Using the unnamed code with PBEsol, we computed the band gap and mean nearest-neighbour distance of 11 crystals of space group P2. The table summarizes the results. Compared with measurement, band gaps from PBEsol are usually too small.

| crystal | band gap (eV) | mean nearest-neighbour distance (Å) |
|---|---|---|
| Sn2Sb | 0.000 | 3.04 |
| Mn2Fe2Ni7Pt5 | 0.000 | 2.53 |
| Al2Ga2Sb2PN | 0.000 | 2.21 |
| TaNbTe4Se4 | 0.000 | 2.70 |
| GaSn2 | 0.000 | 2.88 |
| Hg2TeSe | 0.409 | 2.64 |
| MgMnW2O8 | 0.898 | 1.88 |
| HfSiSn2O8 | 2.446 | 1.90 |
| MgTiTa2O8 | 2.810 | 1.92 |
| MgZrTa2O8 | 3.869 | 1.95 |
| MgHfTa2O8 | 3.976 | 1.95 |

In the series MgTiTa2O8 2.810 eV, MgZrTa2O8 3.869 eV, MgHfTa2O8 3.976 eV, each step down the group brings a rise in band gap. Across the table, mean nearest-neighbour distance and band gap mostly move in opposite directions, a larger mean nearest-neighbour distance usually meaning a smaller band gap. Despite a mean nearest-neighbour distance of 1.95 Å, larger than the 1.88 Å of MgMnW2O8, MgHfTa2O8 has a band gap of 3.976 eV, which is larger than the 0.898 eV of MgMnW2O8. Taken as a group, the 5 crystals that contain oxygen have a mean band gap of 2.800 eV, while the others have one of 0.068 eV.